Computed density and formation energy of crystals that contain phosphorus

Here we have 11 crystals that contain phosphorus, and the table gives their density and formation energy as we calculate them with r2SCAN in the unnamed code.

| crystal | density (g/cm³) | formation energy (eV/atom) |
|---|---|---|
| In6PN5 (P31m) | 6.4 | -0.08 |
| GaIn4Bi2P3 (Imm2) | 5.9 | -0.18 |
| CdSiAsP (I2_12_12_1) | 4.5 | -0.24 |
| Ga6In6Sb9As2P (P1) | 5.5 | -0.25 |
| Ga3In3Sb2As2P2 (Pmn2_1) | 5.3 | -0.31 |
| MgSnP (P4/nmm) | 4.3 | -0.31 |
| AlIn4As3P2 (I-4m2) | 4.9 | -0.43 |
| MgZn2P2 (P-3m1) | 4.2 | -0.48 |
| Al2GaInP4 (P3m1) | 3.5 | -0.57 |
| Th4As3P (Im-3m) | 10.3 | -1.26 |
| AgPO3 (Fd-3m) | 6.4 | -1.31 |

In6PN5 has the highest formation energy in the table, -0.08 eV/atom, and AgPO3 has the lowest, -1.31 eV/atom. Sorting by density doesn't sort the crystals by formation energy in any clear way. The 6 crystals that contain indium have a mean formation energy of -0.30 eV/atom, and the others have one of -0.72 eV/atom.